All values below are calculated results, not measurements: maximum zone-centre phonon frequency without LO shift, minimum optical phonon frequency, mean nearest-neighbour distance and density of 6 crystals of space group Cm that contain tellurium, obtained with PET-OMat-S using UPET.

| crystal | max. phonon at Γ, no LO shift (cm⁻¹) | min. optical phonon at Γ (cm⁻¹) | mean nearest-neighbour distance (Å) | density (g/cm³) |
|---|---|---|---|---|
| Ge2Bi2Te5 | 166.99 | -70.52 | 2.8612 | 6.5 |
| Cd3Pb2TeSe4 | 171.46 | 19.38 | 2.7532 | 5.7 |
| BiSb3Te3Se3 | 182.81 | 38.37 | 2.9099 | 5.9 |
| Ga3SbTe5Se | 206.88 | -32.76 | 2.6936 | 5.5 |
| Mg2ZnHgTe4 | 254.58 | 25.69 | 2.7592 | 5.1 |
| Ga4TeSe2S | 325.63 | -50.77 | 2.5878 | 4.9 |

Crystals with a higher density tend to have a lower maximum zone-centre phonon frequency without LO shift, though not without exceptions. The tendency breaks for BiSb3Te3Se3 and Cd3Pb2TeSe4. Although the density of BiSb3Te3Se3 (5.9 g/cm³) is higher than that of Cd3Pb2TeSe4 (5.7 g/cm³), the maximum zone-centre phonon frequency without LO shift of BiSb3Te3Se3 (182.81 cm⁻¹) is higher than that of Cd3Pb2TeSe4 (171.46 cm⁻¹). A negative phonon frequency here is the usual way of writing an imaginary one. It indicates that the structure is not stable in this form.